**Band gap and longitudinal speed of sound of crystals that contain tin**

The band gap and longitudinal speed of sound of 8 crystals that contain tin were calculated with LDA in the unnamed plane-wave code, and the results are collected in the following table.

| crystal | structure | band gap (eV) | longitudinal speed of sound (km/s) |
|---|---|---|---|
| Cu3Au4PdSn4 | C2/m | 0.0 | 3.73 |
| GeSn3 | P2/m | 0.0 | 3.78 |
| GeSnPb2Se4 | P4/mmm | 0.0 | 3.80 |
| Ge2SnPbSe4 | P4/mmm | 0.0 | 4.13 |
| Mn3Ge2Sn | P6/mmm | 0.0 | 5.89 |
| Si7Ge8Sn | F-43m | 0.4 | 5.94 |
| Si7Ge7SnC | R3m | 0.0 | 6.05 |
| BaSrTiSnO6 | Pmm2 | 3.0 | 6.79 |

The band gap and the longitudinal speed of sound tend to rise together: where the band gap is larger, the longitudinal speed of sound is usually higher too. A case that runs against it is Si7Ge8Sn, whose band gap of 0.4 eV exceeds the 0.0 eV of Si7Ge7SnC, while its longitudinal speed of sound of 5.94 km/s is lower than the value for Si7Ge7SnC, 6.05 km/s. The longitudinal speed of sound is highest for BaSrTiSnO6, at 6.79 km/s, and lowest for Cu3Au4PdSn4, at 3.73 km/s.